Calculated transverse speed of sound, minimum optical phonon frequency, volume per atom and Poisson's ratio of crystals of three elements

The table lists the calculated transverse speed of sound, minimum optical phonon frequency, volume per atom and Poisson's ratio of 17 crystals of three elements. All values were obtained with PBE in the unnamed plane-wave code.

```
crystal          structure  transverse speed of sound (km/s)  min. optical phonon at Γ (cm⁻¹)  volume per atom (Å³)  Poisson's ratio
LaAl3O6                 R3                               4.4                              142                 10.33             0.27
HfPbO3    cubic perovskite                               2.9                             -111                 14.46             0.28
InAgSe2              I-42d                               1.6                               28                 28.95             0.36
YSc4N5                C2/m                               5.5                              175                 12.16             0.20
Ti3Si3N8               P-6                               4.2                              125                 12.33             0.35
HfTi4N5               R-3m                               4.9                              107                 10.04             0.23
Be3HgO4              I-42m                               3.4                              142                  9.21             0.30
AlW3C2            P6_3/mmc                               2.8                               29                 12.60             0.32
TaVW2                 P2/m                               2.2                              132                 15.94             0.36
TiZnO3              Pna2_1                               3.3                               61                 10.44             0.15
Pt2SiGe             P4/mmm                               1.1                              -63                 15.42             0.46
Al4CuIr               R-3m                               2.7                               88                 16.72             0.32
NbSn3S8               R-3m                               2.2                              -61                 24.20             0.26
LiAgCl2             Pmn2_1                               1.4                               24                 24.15             0.39
CoCO3                 R-3c                               3.5                              161                  9.55             0.31
CuAgPd2               C2/m                               2.1                               87                 15.11             0.35
Ga3In2P5                C2                               3.1                               85                 22.94             0.25
```

As a tendency, the crystals with the higher minimum optical phonon frequencies also have the higher transverse speeds of sound. The tendency does not hold for TaVW2 compared with TiZnO3. Although the minimum optical phonon frequency of TaVW2 is higher, at 132 cm⁻¹ against 61 cm⁻¹, its transverse speed of sound of 2.2 km/s is lower than the 3.3 km/s of TiZnO3. The minimum optical phonon frequency is highest for YSc4N5, at 175 cm⁻¹, and lowest for HfPbO3, at -111 cm⁻¹.

Measured volumes are usually slightly smaller than those from PBE, so the calculated densities are slightly low. The table lists phonon frequencies, with imaginary frequencies entered as negative numbers. Any negative entry means the structure is not stable in this arrangement.